Computed volume per atom and Poisson's ratio for crystals of space group Amm2

For 17 crystals of space group Amm2, the volume per atom and Poisson's ratio were calculated with PET-OMat-S in UPET and are given in the table.

```
crystal       volume per atom (Å³)  Poisson's ratio
NiAgPdSn                     16.25           0.4114
Mg7PbTe2Se6                  30.25           0.3875
Pd5IrSi2Ge                   14.86           0.3720
Mg6SnAs                      22.51           0.3619
MnCdCu4Sn2S8                 21.13           0.3339
Ta2Co4Si3Ge                  13.08           0.3221
Sr2VSbO6                     16.18           0.3015
MnFe2Co3P3                   11.03           0.2879
ZrHf2MoO8                    11.04           0.2761
In4SbAsP2                    29.66           0.2725
Y3Sc3FeSb2                   24.54           0.2712
Ba2AlSb                      38.20           0.2687
CrCoB2                        8.16           0.2642
La2AlSi                      27.33           0.2422
ZrTi9Ge6                     16.55           0.2414
Si7Sn                        22.08           0.2338
Nb2WCN2                      10.96           0.2268
```

Of all entries, NiAgPdSn has the highest Poisson's ratio (0.4114) and Nb2WCN2 the lowest Poisson's ratio (0.2268). No clear trend links the volume per atom to the Poisson's ratio here.